## Calculated effective hole mass and minimum direct gap of crystals of four elements

The table covers 14 crystals of four elements. Their effective hole mass and minimum direct gap were obtained from calculations with r2SCAN+D4 in VASP. The structures used here come from an earlier relaxation with PBE+D3(BJ).

\begin{tabular}{lrrr}
\hline
crystal & structure & hole mass (mₑ) & minimum direct gap (eV) \\
\hline
InSb3Se3S3 & R3m & 0.48 & 0.35 \\
Ga3InTe2Se2 & P3m1 & 0.21 & 0.72 \\
GaInTeSe & P-6m2 & 0.18 & 0.67 \\
LuAgH2F2 & R3m & 0.57 & 3.05 \\
ZnAl2SiO6 & P-3m1 & 1.40 & 1.12 \\
Li2Be2SeC & P4mm & 0.72 & 2.28 \\
GaInSeS & Pm & 0.31 & 1.12 \\
Bi5SbTe5Se4 & Cm & 0.14 & 0.32 \\
BiSbTe2S & R3m & 0.13 & 0.69 \\
Al4TeSe2S & R3m & 0.32 & 1.91 \\
Al4TeSeS2 & P3m1 & 0.31 & 1.66 \\
Ga3InSe3S & P3m1 & 0.30 & 1.11 \\
Bi2Sb2Te3Se3 & Cm & 0.09 & 0.39 \\
Ga3InTeSe3 & P3m1 & 0.21 & 0.76 \\
\hline
\end{tabular}

Where the effective hole mass is larger, the minimum direct gap is usually larger too. The trend does not hold for InSb3Se3S3 compared with Ga3InTeSe3. With an effective hole mass of 0.48 mₑ against 0.21 mₑ, InSb3Se3S3 still has the smaller minimum direct gap, 0.35 eV against 0.76 eV. Likewise, ZnAl2SiO6 has a larger effective hole mass than Al4TeSe2S (1.40 mₑ vs. 0.32 mₑ) but the smaller minimum direct gap of the two (1.12 eV vs. 1.91 eV).